# Results for crystals of space group Cm: formation energy and band gap

This table holds calculated formation energy and band gap for 12 crystals of space group Cm. The calculations were done in VASP at the PBEsol level. Unlike the other columns, the mean atomic mass is taken from the formula, not from the calculations.

```
crystal         formation energy (eV/atom)  mean atomic mass (u)  band gap (eV)
SiGeSn                                0.07                    73          0.000
Ge5Sn3                                0.09                    90          0.000
Ba2Li2Cd3Sn3                         -0.40                    98          0.000
TiSn3TeSe3S4                         -0.52                    75          0.000
Cd6TeSe5                             -0.52                   100          0.309
Mn2CuBiSe4                           -0.22                    87          0.350
Pb6Te3SeS2                           -0.44                   147          0.460
Al2GaCd3As3Se3                       -0.46                    77          0.771
Al5As3P2                             -0.49                    42          1.316
YGaN2                                -1.01                    47          1.366
Mg3Zn3Se2S4                          -0.93                    46          1.471
NaPTeH2O3                            -1.39                    29          2.848
```

If one sorts the crystals by band gap, the formation energy mostly moves the other way: a larger band gap tends to come with a lower formation energy. One exception is Mn2CuBiSe4. Its band gap is larger than that of TiSn3TeSe3S4 (0.350 eV against 0.000 eV), and still its formation energy, at -0.22 eV/atom, is higher than that of TiSn3TeSe3S4, at -0.52 eV/atom. The mean band gap is 0.000 eV for the 4 crystals that contain tin and 1.111 eV for all others.